## Calculated net spin moment per atom and degree of spin polarisation near the Fermi level of crystals of space group P4/mmm that contain cobalt

The table below lists the net spin moment per atom and degree of spin polarisation near the Fermi level of 9 crystals of space group P4/mmm that contain cobalt, calculated with PW91 in GPAW 26.7.0. Before these calculations, all structures were relaxed using PBEsol. The column for mean atomic mass follows from each formula and is not an output of the calculations.

\begin{tabular}{lrrr}
\hline
crystal & net moment per atom (μB) & degree of spin polarisation (\%) & mean atomic mass (u) \\
\hline
Al3CoCu2 & 0.082 & 16.6 & 44.5 \\
Al5CoW2 & 0.200 & 54.5 & 70.2 \\
Co6GeSnC2 & 0.206 & 5.6 & 56.9 \\
MnCoNi6 & 1.070 & 60.1 & 58.3 \\
Fe2Co4GePb & 1.166 & 35.6 & 78.4 \\
Co6NiPt & 1.368 & 69.1 & 75.9 \\
Co6PdPt & 1.377 & 72.0 & 81.9 \\
Fe3Co & 2.235 & 12.7 & 56.6 \\
Fe6CoPt & 2.244 & 32.7 & 73.6 \\
\hline
\end{tabular}

At the top of the degree of spin polarisation near the Fermi level range sits Co6PdPt with 72.0 %. At the bottom is Co6GeSnC2 with 5.6 %. Mean atomic mass and degree of spin polarisation near the Fermi level tend to rise together here, with some exceptions. Compare Co6GeSnC2 with Al3CoCu2. The mean atomic mass of Co6GeSnC2 is higher (56.9 u against 44.5 u), yet its degree of spin polarisation near the Fermi level (5.6 %) is lower than that of Al3CoCu2 (16.6 %). The same break in the pattern appears for Fe2Co4GePb and MnCoNi6. Fe2Co4GePb's mean atomic mass is higher, at 78.4 u against 58.3 u, whereas Fe2Co4GePb's degree of spin polarisation near the Fermi level is lower, at 35.6 % against 60.1 %. Of the crystals in the table, 3 contain platinum. Their mean degree of spin polarisation near the Fermi level is 57.9 %, compared with 30.9 % for the remainder.